**Films with (0001) faces: calculated surface energy and mean nearest-neighbour distance**

In the table that follows, each of 14 films with (0001) faces is listed with its surface energy and mean nearest-neighbour distance, as calculated in LAMMPS 22 Jul 2025 with EAM.

| crystal | crystal structure | film | surface energy (J/m²) | mean nearest-neighbour distance (Å) |
|---|---|---|---|---|
| Fe3Ni2(0001) | R-3m | 12.3 Å | 2.0 | 2.430 |
| Cu(0001) | P6_3/mmc | 4.2 Å | 1.2 | 2.514 |
| TaCo3(0001) | R-3m | 10.4 Å | 2.0 | 2.535 |
| NiPt2(0001) | CdI2 type | 12.9 Å | 2.5 | 2.545 |
| TaW3(0001) | R-3m | 5.6 Å | 3.1 | 2.669 |
| ReW4(0001) | R-3m | 13.6 Å | 3.1 | 2.675 |
| WMo2(0001) | CdI2 type | 10.9 Å | 2.9 | 2.678 |
| Re(0001) | P6_3/mmc | 6.7 Å | 2.2 | 2.714 |
| Au(0001) | hcp | 12.0 Å | 1.2 | 2.794 |
| Ag3Au(0001) | P6_3/mmc | 11.8 Å | 0.9 | 2.827 |
| Ag(0001) | R-3m | 4.9 Å | 0.9 | 2.832 |
| Al(0001) | P6_3/mmc | 4.6 Å | 0.9 | 2.846 |
| Mg(0001) | hcp | 15.5 Å | 0.4 | 3.153 |
| Pb(0001) | hcp | 14.6 Å | 0.3 | 3.448 |

The mean nearest-neighbour distance ranges from 2.430 Å for Fe3Ni2(0001) up to 3.448 Å for Pb(0001). The surface energy and the mean nearest-neighbour distance tend to move in opposite directions: where the surface energy is higher, the mean nearest-neighbour distance is usually smaller. One exception is ReW4(0001) compared with Fe3Ni2(0001). Its surface energy of 3.1 J/m² exceeds the 2.0 J/m² of Fe3Ni2(0001), while its mean nearest-neighbour distance of 2.675 Å is larger than the 2.430 Å of Fe3Ni2(0001).